# Crystals that contain sulfur: Fermi velocity and volume per atom

For 14 crystals that contain sulfur, the Fermi velocity and volume per atom were computed at the PBEsol level with VASP 6.6.1. The table gives the results. Mean atomic masses are taken from the formulas and do not depend on the calculations.

| crystal | structure | mean Fermi velocity (×10⁵ m/s) | mean atomic mass (u) | volume per atom (Å³) |
|---|---|---|---|---|
| NaS | zinc blende | 1.22 | 28 | 30.5 |
| VS | rock salt | 2.98 | 42 | 14.0 |
| NbGaCS | R3m | 4.18 | 52 | 13.4 |
| Ti2SeS | Imm2 | 2.47 | 52 | 15.4 |
| ZrS2 | fluorite | 3.39 | 52 | 19.8 |
| NiSnS2 | P-3m1 | 5.08 | 60 | 17.2 |
| Zn2SeS | P4/mmm | 4.03 | 60 | 17.1 |
| TiMoSeS | P3m1 | 3.80 | 64 | 15.2 |
| MoS | NiAs type | 4.38 | 64 | 14.0 |
| TaInS2 | P-6m2 | 5.12 | 90 | 20.3 |
| InAgTeS | R3m | 5.31 | 96 | 22.6 |
| LuS | wurtzite | 2.02 | 104 | 25.1 |
| AuSbSeS | Amm2 | 8.13 | 107 | 21.2 |
| PbS | CsCl type | 5.12 | 120 | 22.9 |

The table shows a tendency for the mean atomic mass to rise along with the Fermi velocity. NbGaCS and LuS go against this tendency. NbGaCS has the higher Fermi velocity (4.18 ×10⁵ m/s against 2.02 ×10⁵ m/s), yet its mean atomic mass, 52 u, is lower than that of LuS, 104 u. At the top of the Fermi velocity range stands AuSbSeS with 8.13 ×10⁵ m/s. At the bottom stands NaS with 1.22 ×10⁵ m/s.